## Crystals of space group P4/mmm: net spin moment per atom and density

For 8 crystals of space group P4/mmm we calculated net spin moment per atom and density with PBEsol, using the unnamed code, and collected the results in the table.

| crystal | net moment per atom (μB) | density (g/cm³) |
|---|---|---|
| CaMnPBr | 1.21 | 3.87 |
| Ni8AsC | 0.17 | 7.42 |
| Fe2SnPbO6 | 0.64 | 8.10 |
| Mn4Co3Pd | 2.11 | 8.74 |
| MnCoNi6 | 1.09 | 9.09 |
| Fe6AgPt | 2.00 | 10.55 |
| NiPd | 0.55 | 10.86 |
| Fe4CoPt5 | 1.51 | 15.66 |

We see no clear relation between the net spin moment per atom and the density here. The 3 crystals that contain iron have a mean density of 11.44 g/cm³. The others average 8.00 g/cm³.